**Results for point defects in crystals that contain nickel: density of states near the Fermi level, maximum shift of a host atom and defect formation energy**

For 8 point defects in crystals that contain nickel, the density of states near the Fermi level, maximum shift of a host atom and defect formation energy were calculated with PBE using VASP. The results are given in the table below.

| crystal | crystal structure | defect | DOS within 0.4 eV of the Fermi level (states/eV per atom) | max. shift of a host atom (Å) | defect formation energy (eV) |
|---|---|---|---|---|---|
| CoNiSi4 | P4/mmm | Co-on-Ni antisite, cell of 24 atoms | 0.23 | 0.03 | −0.25 |
| Ni2Pd | CdI2 type | O interstitial, cell of 28 atoms | 1.45 | 0.27 | 0.14 |
| AlNiCuAg | F-43m | Ag-on-Cu antisite, cell of 32 atoms | 0.41 | 0.08 | 0.43 |
| NiTe2 | CdI2 type | Ni-on-Te antisite, cell of 27 atoms | 0.63 | 0.26 | 1.18 |
| NiB | Cmcm | H interstitial, cell of 25 atoms | 0.34 | 0.08 | 1.49 |
| Co2NiSi6 | P-3m1 | Co vacancy, cell of 35 atoms | 0.24 | 0.19 | 2.58 |
| NiSb2 | Pnnm | Sb interstitial, cell of 25 atoms | 0.47 | 2.16 | 2.62 |
| Co3NiSi8 | Cmmm | Si-on-Co antisite (site 2 of 2), cell of 24 atoms | 0.25 | 0.13 | 2.91 |

Among these crystals, the maximum shift of a host atom reached its maximum of 2.16 Å for the Sb interstitial in NiSb2 and its minimum of 0.03 Å for the Co-on-Ni antisite in CoNiSi4. Crystals with a larger maximum shift of a host atom generally had a higher density of states near the Fermi level, although the trend was not strict. For the Co vacancy in Co2NiSi6 and the Ag-on-Cu antisite in AlNiCuAg, the relation was reversed: the Co vacancy in Co2NiSi6 had the larger maximum shift of a host atom (0.19 Å, compared with 0.08 Å), yet its density of states near the Fermi level (0.24 states/eV per atom) was lower than that of the Ag-on-Cu antisite in AlNiCuAg (0.41 states/eV per atom).

Each defect was neutral, and its energy was computed for atoms exchanged with the pure elements.